**Distance to the site's neighbours and change in volume per atom of point defects in crystals that contain niobium**

Below are calculated distance to the site's neighbours and change in volume per atom for 8 point defects in crystals that contain niobium. Method: PBE, program: VASP.

```
crystal     crystal structure                      defect  mean distance to neighbours (Å)  change in volume (%)
NbAl10W                  P312  Zr-doped, cell of 48 atoms                            2.891                   1.0
Ti7NbSi8                 Pmmm  Hf-doped, cell of 32 atoms                            2.839                   1.4
TiNbCo4                 F-43m  Cr-doped, cell of 24 atoms                            2.763                  -1.2
NbAsP                    C2/m                     8.33% W                            2.657                  -0.5
Na2TaNbO6                  R3  Mn-doped, cell of 30 atoms                            2.302                  -1.4
TaNb3N4                 P-6m2  Hf-doped, cell of 32 atoms                            2.267                   0.5
Ta3Nb3C2N4                 Pm                       25% O                            2.192                   0.0
Ta3NbN4O4                  Cm                     12.5% C                            2.001                   0.9
```

Distance to the site's neighbours and change in volume per atom show no clear connection in this set of crystals. Of all the crystals here, Mn-doped Na2TaNbO6 has the smallest change in volume per atom, -1.4 %, and Hf-doped Ti7NbSi8 the largest, 1.4 %.